# Shear modulus and Debye temperature across crystals of space group P-43m

I ran PBEsol calculations in the unnamed code on 11 crystals of space group P-43m, and the table below collects their shear modulus and Debye temperature.

| crystal | shear modulus (GPa) | elastic Debye temperature (K) |
|---|---|---|
| Be4Te3O | 47 | 382 |
| Ga4Sb3As | 33 | 268 |
| La4Pt4Bi3Sb | 36 | 203 |
| Si3Ge4Sn | 48 | 380 |
| GeC7 | 320 | 1419 |
| ZnCd3Se4 | 18 | 201 |
| CuAg3Br4 | 5 | 110 |
| AlIn3N4 | 65 | 442 |
| CrReO4 | 14 | 216 |
| Cu3AsSe4 | 21 | 231 |
| YSc3Pt4Bi4 | 47 | 240 |

I see a tendency for a higher Debye temperature to go with a higher shear modulus. It is not without exceptions. Cu3AsSe4 and La4Pt4Bi3Sb do not fit the tendency. With 231 K against 203 K, Cu3AsSe4 has the higher Debye temperature, while its shear modulus of 21 GPa is lower than the 36 GPa of La4Pt4Bi3Sb. The highest shear modulus in the table belongs to GeC7, at 320 GPa, and the lowest to CuAg3Br4, at 5 GPa.